19 crystals that contain tantalum listed. Their Poisson's ratio, volume per atom, Debye temperature and Young's modulus were calculated with PET-MAD-S 1.6, run in UPET.

```
crystal              structure  Poisson's ratio  volume per atom (Å³)  elastic Debye temperature (K)  Young's modulus (GPa)
KTaSe3        cubic perovskite            0.286                 26.23                            279                     93
TaNbSbAs                    Cm            0.269                 19.33                            345                    201
TaNb6                   I4/mmm            0.447                 18.22                            144                     35
TaNb                    P4/nmm            0.409                 18.21                            174                     65
ZrTaSi2                   Cmmm            0.369                 16.98                            283                    103
TaNbPd2                   Pccm            0.386                 16.48                            256                    128
Hf3TaSiC                  Aem2            0.233                 15.99                            370                    257
TaNbP2                      Pc            0.256                 15.86                            443                    250
ZrTaV4                   F-43m            0.353                 15.76                            303                    117
TaNbW2Si6Ge2                Pc            0.162                 14.29                            538                    342
TaVSi2                    Pmmm            0.284                 14.23                            428                    210
ZrTa3C4                   Pmmm            0.249                 11.55                            508                    370
Ta2NbWO6                    Cm            0.279                 11.30                            467                    276
ZrTaNb4N6                   Cm            0.179                 11.15                            701                    485
Ta2NbWC4                   R3m            0.281                 10.96                            497                    368
Ta3VB4                      Cm            0.180                 10.74                            606                    482
Ta5NbV2C8                 P2/m            0.234                 10.64                            556                    396
LiTa2InN4                I-4m2            0.269                 10.62                            533                    334
TaNbVC3                   Imm2            0.228                 10.51                            610                    384
```

The Debye temperature of ZrTaNb4N6 is the highest here, 701 K. That of TaNb6 is the lowest, 144 K. Most crystals here follow one pattern. The higher the Debye temperature, the higher the Young's modulus. A few break it.

ZrTaSi2 and TaNbPd2 go against this. Debye temperature: 283 K for ZrTaSi2, 256 K for TaNbPd2. Young's modulus: 103 GPa for ZrTaSi2, 128 GPa for TaNbPd2. So ZrTaSi2 has the higher Debye temperature but the lower Young's modulus. TaNbW2Si6Ge2 and ZrTa3C4 are another exception. TaNbW2Si6Ge2 has the higher Debye temperature (538 K against 508 K), but its Young's modulus is lower (342 GPa against 370 GPa). Some of these crystals exist only on paper. Whether all of them can be made is not shown by these calculations.